Below are 10 crystals of space group P-43m that contain arsenic. For each, density, lattice parameter a and band gap were computed with WC in SIESTA.

| crystal | density (g/cm³) | a (Å) | band gap (eV) |
|---|---|---|---|
| In4Sb3As | 5.6 | 6.450 | 0.00 |
| In4SbAs3 | 5.5 | 6.236 | 0.00 |
| GaIn3As4 | 5.4 | 6.022 | 0.00 |
| Ga4As3P | 4.9 | 5.651 | 0.63 |
| Si3As4 | 4.2 | 5.334 | 0.40 |
| Al3InAs4 | 4.2 | 5.809 | 1.31 |
| GaAl3As4 | 4.0 | 5.713 | 1.08 |
| Al4As3P | 3.3 | 5.656 | 1.28 |
| Mg3SbAsP4 | 3.0 | 6.019 | 0.00 |
| Mg3As2P4 | 2.8 | 5.886 | 0.00 |

Crystals with a larger lattice parameter a tend to have a smaller band gap. Compare Al3InAs4 with Si3As4. The lattice parameter a is 5.809 Å for Al3InAs4 and 5.334 Å for Si3As4. The band gap is 1.31 eV and 0.40 eV. So Al3InAs4 has the larger lattice parameter a and yet the larger band gap. No crystal in the table exceeds In4Sb3As in lattice parameter a, at 6.450 Å. None falls below Si3As4, at 5.334 Å.